**Minimum direct gap and effective electron mass of crystals of space group Cm**

Calculations with PBE in GPAW provide the minimum direct gap and effective electron mass of 20 crystals of space group Cm, which are given in the table below.

| crystal | minimum direct gap (eV) | electron mass (mₑ) |
|---|---|---|
| Sc2TiSiO7 | 4.08 | 3.198 |
| Sc2SiGeO7 | 4.51 | 2.382 |
| Ag2P2Te3S3 | 0.77 | 1.194 |
| HfSiN2O | 3.14 | 1.138 |
| Na2P2Te3S3 | 1.18 | 1.086 |
| Ca4B3SbO10 | 3.69 | 0.896 |
| Cs4SnPbSe6 | 1.09 | 0.660 |
| HfSi2GeO8 | 3.69 | 0.524 |
| Al3InO6 | 2.60 | 0.337 |
| Si3Ge2 | 0.86 | 0.228 |
| Ge4SnTe5 | 0.49 | 0.226 |
| AlGaIn2O6 | 1.41 | 0.210 |
| Ge2TeS | 0.70 | 0.185 |
| AlGaIn2S6 | 1.28 | 0.169 |
| AlGaIn2Se6 | 0.83 | 0.164 |
| Zn5Cd3Se3S5 | 1.08 | 0.121 |
| MgZn2Cd3O6 | 0.37 | 0.114 |
| Zn3Te2S | 0.63 | 0.104 |
| AlIn4AsP4 | 0.60 | 0.057 |
| Cd7Te4Se2S | 0.36 | 0.053 |

The effective electron mass is largest for Sc2TiSiO7, at 3.198 mₑ, and smallest for Cd7Te4Se2S, at 0.053 mₑ. On the whole, the crystals with the larger effective electron mass are also those with the larger minimum direct gap.

An exception is Ag2P2Te3S3. Its effective electron mass of 1.194 mₑ exceeds the 0.210 mₑ of AlGaIn2O6, but its minimum direct gap, 0.77 eV, is smaller than that of AlGaIn2O6, 1.41 eV. Along AlGaIn2O6 0.210 mₑ, AlGaIn2S6 0.169 mₑ, AlGaIn2Se6 0.164 mₑ, where one element descends its group, the effective electron mass falls steadily.